### Calculated density and volume per atom of crystals of two elements

Below are density and volume per atom for 11 crystals of two elements, as obtained from calculations with PBE in VASP 6.6.1.

| crystal | density (g/cm³) | volume per atom (Å³) |
|---|---|---|
| Al3P2 (R-3m) | 2.74 | 17.32 |
| SiF (CsCl type) | 2.82 | 13.85 |
| MnSi (zinc blende) | 3.50 | 19.72 |
| SnF4 (I4/mmm) | 4.54 | 14.25 |
| Ba3C2 (P4/mbm) | 4.85 | 29.83 |
| Al3Pd (Fm-3m) | 4.95 | 15.73 |
| TiTe2 (Pmmm) | 5.49 | 30.56 |
| ScTe (P6_3/mmc) | 5.61 | 25.56 |
| Al7Co8 (Immm) | 6.10 | 11.98 |
| CuSn4 (I4/m) | 7.27 | 24.60 |
| CoW3 (Fm-3m) | 17.00 | 14.91 |

- Within this set, volume per atom does not follow density in any clear way.
- The relation used throughout: density = mean atomic mass / volume per atom, times 1.6605 to convert from u/Å³ to g/cm³.
- Of all entries, TiTe2 shows the largest volume per atom (30.56 Å³) and Al7Co8 the smallest (11.98 Å³).